This report covers 7 crystals that contain bromine. Their mean nearest-neighbour distance, band gap and density were obtained from RPBE+D3 calculations carried out with VASP 6.6.1.

```
crystal    structure  mean nearest-neighbour distance (Å)  band gap (eV)  density (g/cm³)
LiBr       NiAs type                                 2.76           5.05              3.4
LiBr       rock salt                                 2.75           5.17              3.5
AuBr     zinc blende                                 2.70           0.00              7.6
Li2BrCl       P4/mmm                                 2.66           5.73              2.8
BiBrO         P4/nmm                                 2.65           2.20              7.7
LiBr     zinc blende                                 2.53           5.32              2.9
CuBr     zinc blende                                 2.45           0.65              5.3
```

We looked for a trend between the mean nearest-neighbour distance and the density here and found none worth stating. Li2BrCl and BiBrO have almost the same mean nearest-neighbour distance, 2.66 Å and 2.65 Å, but their density differs clearly, 2.8 g/cm³ against 7.7 g/cm³.